### Crystals of space group P2/m that contain fluorine: lattice parameter c, mean nearest-neighbour distance and lattice parameter b

For this exercise, 9 crystals of space group P2/m that contain fluorine were calculated with PBE in CP2K, and the table gives their lattice parameter c, mean nearest-neighbour distance and lattice parameter b.

| crystal | c (Å) | mean nearest-neighbour distance (Å) | b (Å) |
|---|---|---|---|
| LaLuF6 | 7.0808 | 2.296 | 4.10 |
| LuYF6 | 6.8549 | 2.243 | 3.96 |
| LuScF6 | 6.6361 | 2.162 | 3.85 |
| NaLiSc2F8 | 6.4766 | 2.124 | 3.76 |
| SrCuF3 | 6.1132 | 2.044 | 4.05 |
| CaCuF3 | 5.9428 | 1.987 | 3.71 |
| CdCuF3 | 5.8574 | 1.976 | 3.64 |
| AlSbP2F2 | 5.8007 | 2.067 | 4.16 |
| MgCuF3 | 5.6815 | 1.910 | 3.19 |

In this set, no crystal has a lattice parameter c above that of LaLuF6 (7.0808 Å), and none has one below that of MgCuF3 (5.6815 Å). As a rule, the mean nearest-neighbour distance and the lattice parameter c rise together here, although the rule need not hold for every pair. A case that runs against it is AlSbP2F2, whose mean nearest-neighbour distance of 2.067 Å exceeds the 1.987 Å of CaCuF3, while its lattice parameter c of 5.8007 Å is smaller than the value for CaCuF3, 5.9428 Å. Splitting the table helps: the 3 crystals that contain lutetium average 6.8573 Å in lattice parameter c, while the others average 5.9787 Å. Consider MgCuF3 5.6815 Å, CaCuF3 5.9428 Å, SrCuF3 6.1132 Å. Here a single element moves down its group, and the lattice parameter c grows at each step.